### Crystals with the Heusler structure that contain palladium: calculated density and mean nearest-neighbour distance

We calculated the density and mean nearest-neighbour distance of 8 crystals with the Heusler structure that contain palladium with PET-MAD-S 1.6 in UPET. The results are collected in the table below. The column with the mean atomic mass was not calculated. It is obtained from the formula of each crystal.

| crystal | mean atomic mass (u) | density (g/cm³) | mean nearest-neighbour distance (Å) |
|---|---|---|---|
| LiCuPd2 | 70.83 | 9.0 | 2.575 |
| LiAuPd2 | 104.19 | 11.4 | 2.705 |
| LiCdPd2 | 83.05 | 8.9 | 2.720 |
| LiPd2Sb | 85.39 | 8.9 | 2.748 |
| TlAuPd2 | 153.55 | 14.7 | 2.826 |
| Sc2ZnPd | 65.43 | 6.0 | 2.863 |
| AuPd2Bi | 154.70 | 14.0 | 2.875 |
| Zr2ZnPd | 88.56 | 8.0 | 2.884 |

Among these crystals, the density ranges from 6.0 g/cm³ for Sc2ZnPd to 14.7 g/cm³ for TlAuPd2. The density and the mean atomic mass tend to rise together: a higher density usually goes with a higher mean atomic mass. The tendency does not hold for LiCuPd2 and Zr2ZnPd. For LiCuPd2, the density is 9.0 g/cm³ and the mean atomic mass is 70.83 u. For Zr2ZnPd, they are 8.0 g/cm³ and 88.56 u. So LiCuPd2 has the higher density but the lower mean atomic mass. Zr2ZnPd is less dense than LiCuPd2 even though its atoms are heavier. The reason is that its atoms take up more room: the volume per atom is 18.470 Å³ for Zr2ZnPd and 13.139 Å³ for LiCuPd2. Density is the mean atomic mass divided by the volume per atom, so the larger volume outweighs the heavier atoms. The mean density is 13.4 g/cm³ for the 3 crystals that contain gold and 8.2 g/cm³ for the crystals that do not.